In this example we computed the surface energy, density of states near the Fermi level and work function of 14 films with (010) faces. Every calculation used PBEsol and was run in SIESTA.

```
crystal         crystal structure    film  surface energy (J/m²)  DOS within 0.2 eV of the Fermi level (states/eV per atom)  work function (eV)
Ta3CN2(010)                  Amm2   9.2 Å                  3.616                                                       0.50                4.27
Nb3CN2(010)                  Amm2  18.3 Å                  3.497                                                       0.45                3.89
CoNiSi2(010)               Pmc2_1  17.3 Å                  3.496                                                       0.42                3.92
TiCoMo(010)                  Ima2   5.8 Å                  3.115                                                       1.53                3.24
ZrTiN2(010)                  C2/m   4.7 Å                  3.040                                                       0.48                2.73
WMoSi4(010)                  Cmmm   3.9 Å                  2.753                                                       1.10                4.43
Zr2HfTiN2(010)               Amm2   7.6 Å                  2.594                                                       0.90                2.77
Ti2SiC(010)                Pmc2_1   9.4 Å                  2.452                                                       0.61                4.09
TiTaSi4(010)                 Amm2   3.5 Å                  2.348                                                       0.96                4.53
ZrTiSi2(010)               P2_1/m   3.7 Å                  2.175                                                       0.73                3.81
NbAl(010)                    Cmmm  12.9 Å                  1.995                                                       0.55                3.95
Mn2GaB(010)                Pmn2_1   6.5 Å                  1.831                                                       0.55                4.27
MgCu2O3(010)                 Pmmn  18.7 Å                  1.644                                                       0.49                5.53
Ba2CuO3(010)                 Immm   6.2 Å                  1.090                                                       0.40                2.67
```

Of all the crystals, Ta3CN2(010) had the highest surface energy (3.616 J/m²), while Ba2CuO3(010) had the lowest (1.090 J/m²). We also compared the surface energy with the work function, but in this table the two showed no clear relation. We split the table into two groups. The 4 crystals that contain nitrogen had a mean surface energy of 3.187 J/m², and the rest had a mean of 2.290 J/m².